We calculated the densities for 8 crystals that contain phosphorus with PBE in VASP. The results are given in the table. The column for mean atomic mass did not come from the calculations. It was worked out from the formula.

| crystal | structure | density (g/cm³) | mean atomic mass (u) |
|---|---|---|---|
| BPO4 | I-4 | 2.7 | 18 |
| ScB2P3 | P6/mmm | 3.5 | 27 |
| Si3P4 | Ama2 | 2.6 | 30 |
| MoP3 | ReO3 type | 3.0 | 47 |
| MoP3 | Fm-3m | 5.8 | 47 |
| Nb2P3 | P6/mmm | 4.8 | 56 |
| CdP | WC type | 6.2 | 72 |
| In4Bi3P | I-42m | 6.4 | 140 |

- The highest density in the table belonged to In4Bi3P, at 6.4 g/cm³, while Si3P4 had the lowest density, at 2.6 g/cm³.
- When the crystals were compared by mean atomic mass and by density, a higher mean atomic mass was mostly matched by a higher density.
- For Si3P4 compared with BPO4, the tendency was reversed. The mean atomic mass was 30 u against 18 u, while the density was 2.6 g/cm³ against 2.7 g/cm³, so Si3P4 had the higher mean atomic mass and still the lower density.
- The heavier atoms of Si3P4 would have raised its density, yet it was less dense than BPO4. This was because each atom of Si3P4 occupied more space, 19.2 Å³ against 11.0 Å³. Mean atomic mass divided by volume per atom gives the density, so the volume difference decided it.